Computed electron affinity, ionisation energy and minimum direct gap of films that contain oxygen

The table lists the electron affinity, ionisation energy and minimum direct gap of 8 films that contain oxygen, which we calculate with HSEsol in the unnamed code. A relaxation with PBE precedes these calculations and fixes the structures.

| crystal | crystal structure | film | electron affinity (eV) | ionisation energy (eV) | minimum direct gap (eV) |
|---|---|---|---|---|---|
| TiSiO4(100) | Cmmm | 6.3 Å | 4.3 | 9.075 | 5.096 |
| AgReO4(001) | I4_1/a | 5.8 Å | 4.8 | 8.699 | 4.014 |
| TiO2(110) | C2/m | 10.7 Å | 4.2 | 8.414 | 4.315 |
| TiWO5(100) | Pmn2_1 | 7.6 Å | 4.6 | 8.089 | 3.807 |
| TaVO5(100) | Pmn2_1 | 5.6 Å | 4.5 | 7.518 | 3.185 |
| HfTiO4(001) | P2/c | 5.1 Å | 2.6 | 7.179 | 4.579 |
| MgZn2O3(11-20) | P3m1 | 9.8 Å | 3.6 | 6.745 | 3.167 |
| MgTiO3(0001) | R-3 | 9.4 Å | 1.5 | 5.209 | 3.784 |

The electron affinity reaches its maximum for AgReO4(001) (4.8 eV) and its minimum for MgTiO3(0001) (1.5 eV). A larger electron affinity tends to go with a higher ionisation energy in this set. One exception involves TiWO5(100) and TiSiO4(100). The electron affinity of TiWO5(100) is larger (4.6 eV against 4.3 eV), but its ionisation energy is lower (8.089 eV against 9.075 eV).